Formation energy, net spin moment per atom and volume per atom for crystals that contain iron

Here we collect 16 crystals that contain iron. For each one the table gives the formation energy, net spin moment per atom and volume per atom, calculated with PBE using VASP.

```
crystal              formation energy (eV/atom)  net moment per atom (μB)  volume per atom (Å³)
La5Al2Fe3 (I2_13)                         −0.10                       0.0                 23.28
Mg2Ga7Fe2Au (C2/c)                        −0.17                       0.0                 17.56
SrAl9Fe2 (P6/mmm)                         −0.31                       0.0                 17.83
ZnFeCo4S8 (F-43m)                         −0.45                       0.3                 15.60
FeRh4Ge3 (Pbam)                           −0.35                       0.3                 14.21
ZrAlFe (Amm2)                             −0.42                       0.4                 15.90
V4Ga7Fe4 (I4/mmm)                         −0.09                       0.4                 13.85
K4FeBi2 (C222_1)                          −0.06                       0.5                 41.72
AlFeBi2O6 (Amm2)                          −1.62                       0.5                 14.47
Cs2TlFeF6 (Fm-3m)                         −2.41                       0.5                 20.60
La2CrFeO6 (P4/mmm)                        −2.54                       0.6                 11.73
Fe5Si2B (I4/mcm)                          −0.35                       1.0                 10.41
FeNiPdPt (Pmm2)                           −0.13                       1.1                 13.64
FePd (WC type)                             0.03                       1.6                 13.90
Fe4CoNi2Cu (P4/mmm)                        0.02                       1.7                 11.47
MnFe4Co3Pt2 (Pm)                          −0.10                       2.0                 12.67
```

If you compare pairs of crystals, the one with the larger volume per atom mostly has the smaller net spin moment per atom. Compare K4FeBi2 with ZnFeCo4S8: K4FeBi2 has a larger volume per atom (41.72 Å³ versus 15.60 Å³), and still its net spin moment per atom of 0.5 μB is larger than the 0.3 μB of ZnFeCo4S8. Averaged over the 3 crystals that contain cobalt, the net spin moment per atom is 1.3 μB, compared with 0.5 μB for the rest. The volume per atom of V4Ga7Fe4 (13.85 Å³) is very close to that of FePd (13.90 Å³). Their net spin moment per atom, 0.4 μB and 1.6 μB, is clearly different.